Below are the effective hole mass, effective electron mass and mean nearest-neighbour distance of 9 crystals of space group I-4m2. The values come from PBEsol calculations done in VASP, not from measurement.

```
crystal,hole mass (mₑ),electron mass (mₑ),mean nearest-neighbour distance (Å)
Al2InSbAs2,0.127,0.1,2.543
Zn8Te4Se3S,0.193,0.1,2.470
MgZn4Te5,0.225,0.1,2.649
GaB2P3,0.249,0.3,2.051
Y2H2C,0.410,1.6,2.192
Lu2H2C,0.469,1.6,2.115
ScGa2N3,0.974,0.2,1.984
HfTiSiSnO8,1.413,2.2,1.819
YSc2Ga4InN8,1.473,0.2,2.016
```

As a rule, the effective hole mass tends to be smaller where the mean nearest-neighbour distance is larger. Compare MgZn4Te5 and Al2InSbAs2: MgZn4Te5 has a larger mean nearest-neighbour distance, 2.649 Å against 2.543 Å, and still its effective hole mass of 0.225 mₑ is larger than the 0.127 mₑ of Al2InSbAs2. MgZn4Te5 has the largest mean nearest-neighbour distance in the table, 2.649 Å, and HfTiSiSnO8 the smallest, 1.819 Å.